## Ionisation energy and electron affinity of sheets that contain sulfur

This table holds ionisation energy and electron affinity of 9 sheets that contain sulfur. Each value is an SCAN result from GPAW. Structures come from an earlier relaxation with PBE.

| crystal | ionisation energy (eV) | electron affinity (eV) |
|---|---|---|
| SnPS3 | 6.04 | 4.23 |
| SiPS3 | 5.67 | 3.98 |
| ZrS2 | 6.83 | 5.27 |
| Pt3Se4S2 | 6.19 | 4.42 |
| Ge4TeS3 | 4.61 | 3.31 |
| Ga3Se2S | 6.21 | 3.83 |
| PbPS3 | 6.38 | 4.10 |
| InS | 6.62 | 4.66 |
| Pb2SO | 4.44 | 2.91 |

ZrS2 has the largest electron affinity in the table, 5.27 eV. Pb2SO has the smallest, 2.91 eV. Sorting by electron affinity brings out a trend. A larger electron affinity generally means a higher ionisation energy.

The tendency does not always hold. For SnPS3, the electron affinity is larger than for Ga3Se2S (4.23 eV against 3.83 eV), and still its ionisation energy is lower (6.04 eV against 6.21 eV). Likewise, Pt3Se4S2 does not follow the rule when set against PbPS3. Its electron affinity is larger (4.42 eV against 4.10 eV), but its ionisation energy is lower (6.19 eV against 6.38 eV).